Table of density, density of states near the Fermi level and mean nearest-neighbour distance for crystals of space group P-3m1

For 19 crystals of space group P-3m1 the calculated density, density of states near the Fermi level and mean nearest-neighbour distance are given below. The calculations used r2SCAN and were run in VASP. The mean atomic masses were worked out from the formulas alone.

| crystal | mean atomic mass (u) | density (g/cm³) | DOS within 0.2 eV of the Fermi level (states/eV per atom) | mean nearest-neighbour distance (Å) |
|---|---|---|---|---|
| SrZn2Sb2 | 92.38 | 5.6 | 0.02 | 2.84 |
| MgSc2C2 | 27.65 | 3.4 | 0.04 | 2.35 |
| GaTlAg2O4 | 69.23 | 8.2 | 0.18 | 2.09 |
| Cd3Te2Se | 111.90 | 7.0 | 0.30 | 2.96 |
| In2CuAuSn4 | 120.62 | 8.0 | 0.34 | 2.80 |
| Zr2NbN3 | 52.90 | 7.6 | 0.35 | 2.25 |
| Hf2MoCN2 | 82.16 | 12.0 | 0.37 | 2.23 |
| HfNb2CN2 | 67.39 | 9.8 | 0.37 | 2.21 |
| PdPtS2 | 91.41 | 9.2 | 0.38 | 2.51 |
| ZnHg2TeSe2 | 125.35 | 8.8 | 0.41 | 2.83 |
| SbAs2Te2S | 93.14 | 6.2 | 0.46 | 2.87 |
| SrSn2Sb2 | 113.71 | 5.5 | 0.50 | 3.07 |
| CoPdSn2 | 100.69 | 9.1 | 0.54 | 2.62 |
| TiTaN2 | 64.21 | 10.3 | 0.56 | 2.17 |
| GaIn2Sb3 | 110.77 | 6.9 | 0.57 | 2.96 |
| Mo4BP2C | 58.57 | 7.6 | 0.63 | 2.26 |
| Ta4W5 | 182.56 | 18.1 | 0.66 | 2.74 |
| Zr2NbO6 | 41.26 | 6.4 | 0.74 | 2.17 |
| Co5Pd | 66.85 | 9.5 | 0.78 | 2.48 |

- Broadly, a larger mean nearest-neighbour distance comes with a higher mean atomic mass in this table, although the pattern is not strict.
- MgSc2C2 and GaTlAg2O4 go against this tendency. MgSc2C2 has the larger mean nearest-neighbour distance (2.35 Å against 2.09 Å), yet its mean atomic mass is lower (27.65 u against 69.23 u).
- GaIn2Sb3 and Ta4W5 form another exception: GaIn2Sb3 has the larger mean nearest-neighbour distance (2.96 Å against 2.74 Å), yet its mean atomic mass, 110.77 u, is lower than the 182.56 u of Ta4W5.
- SrSn2Sb2 has the largest mean nearest-neighbour distance here, at 3.07 Å, and GaTlAg2O4 the smallest, at 2.09 Å.